This table gives calculated mean nearest-neighbour distance and band gap for 7 films with (11-20) faces that contain oxygen. The calculations used r2SCAN and were run in VASP.

```
crystal        crystal structure   film  mean nearest-neighbour distance (Å)  band gap (eV)
KClO3(11-20)                 R3m  5.7 Å                               1.7364          6.209
Al2O3(11-20)                 R3m  4.5 Å                               1.7633          3.600
MgZnO2(11-20)                R3m  4.9 Å                               1.8869          2.517
MgO(11-20)              wurtzite  6.6 Å                               1.9155          3.702
SrZrO2(11-20)                R3m  3.6 Å                               2.1857          0.000
Ag2O(11-20)            CdI2 type  7.7 Å                               2.2610          0.000
BaSrO2(11-20)              P-6m2  5.5 Å                               2.4061          1.215
```

As a rule, though with some exceptions, the band gap is smaller for crystals whose mean nearest-neighbour distance is larger. Compared with SrZrO2(11-20), BaSrO2(11-20) has a larger mean nearest-neighbour distance (2.4061 Å versus 2.1857 Å) but a larger band gap (1.215 eV versus 0.000 eV), contrary to the general pattern.